### Calculated formation energies of crystals that contain tin

For 16 crystals that contain tin, we calculated the formation energies with PBE, using Quantum ESPRESSO, and collect the results in the following table. No calculation is needed for the mean atomic mass, which follows from the formula.

```
crystal            formation energy (eV/atom)  mean atomic mass (u)
SnO2 (P3_221)                          -1.250                  50.2
Si3SnO8 (Imm2)                         -2.241                  27.6
Si3Sn (R3)                              0.115                  50.7
Sn3As4 (Fd-3m)                          0.127                  93.7
Si2GeSnO8 (Immm)                       -1.973                  31.3
Si2Ge3Sn (I-4m2)                        0.071                  65.5
SnP (I4mm)                             -0.022                  74.8
Cs2SnPbI6 (P4/m)                       -1.125                 135.3
HfSnO4 (I4_1/amd)                      -2.289                  60.2
In2CuSn (P4/mmm)                        0.089                 103.0
SiGe2SnO8 (C2)                         -1.816                  35.0
TiGe2SnO6 (Pmm2)                       -1.639                  40.8
Zr2WSnS8 (C2/m)                        -0.956                  61.8
GaInSnO5 (P2/m)                        -1.667                  47.9
Ge3SnSe3S (R3m)                        -0.262                  75.7
MgZn2SnO4 (P-42m)                      -1.514                  42.2
```

- In most cases, a higher formation energy goes together with a higher mean atomic mass.
- A comparison of Si3Sn with Cs2SnPbI6 runs against this tendency: Si3Sn has a higher formation energy (0.115 eV/atom against -1.125 eV/atom), and yet its mean atomic mass, 50.7 u, is lower than the 135.3 u of Cs2SnPbI6.
- Here, too, the tendency does not hold for TiGe2SnO6 compared with HfSnO4. With -1.639 eV/atom, TiGe2SnO6 has the higher formation energy of the two (against -2.289 eV/atom for HfSnO4), but its mean atomic mass, 40.8 u, is lower than that of HfSnO4, 60.2 u.
- If the table is split into the 8 crystals that contain oxygen and the others, the mean formation energy is -1.799 eV/atom for the first group and -0.245 eV/atom for the second.